The table below covers 8 point defects in crystals that contain tantalum. For each one it gives the maximum gap near the Fermi level and maximum atomic spin moment as I computed them with r2SCAN in VASP 6.6.1. I took the crystal structures from an earlier relaxation with PBEsol and did not relax them again.

| crystal | crystal structure | defect | max. gap near the Fermi level (eV) | max. spin moment of an atom (μB) |
|---|---|---|---|---|
| Y2TaNbO8 | C2 | Y vacancy (site 2 of 2), cell of 23 atoms | 2.8 | 0.557 |
| Li3TaO4 | Pmn2_1 | Ta interstitial, cell of 33 atoms | 3.1 | 0.326 |
| Ta2O5 | Pbam | Ta interstitial, cell of 29 atoms | 2.3 | 0.620 |
| NaTaGeO5 | C2/c | Ta vacancy, cell of 31 atoms | 2.2 | 0.986 |
| LaTaO4 | C2/c | La vacancy, cell of 23 atoms | 2.8 | 0.507 |
| Rb2KTaO8 | I-42m | Rb vacancy, cell of 23 atoms | 3.9 | 0.110 |
| TaInO4 | P2/c | In-on-Ta antisite, cell of 24 atoms | 4.0 | 0.462 |
| LaTa3O9 | C2/m | N-doped, cell of 26 atoms | 1.5 | 0.528 |

- I see a tendency for a larger maximum atomic spin moment to come with a smaller maximum gap near the Fermi level, with a few entries that don't follow it.
- It doesn't hold for every pair. For the Ta interstitial in Ta2O5 I get a maximum atomic spin moment of 0.620 μB and a maximum gap near the Fermi level of 2.3 eV, for N-doped LaTa3O9 a maximum atomic spin moment of 0.528 μB and a maximum gap near the Fermi level of 1.5 eV, so the Ta interstitial in Ta2O5 has the larger maximum atomic spin moment but its maximum gap near the Fermi level is larger.
- The maximum gap near the Fermi level ranges from 1.5 eV for N-doped LaTa3O9 up to 4.0 eV for the In-on-Ta antisite in TaInO4.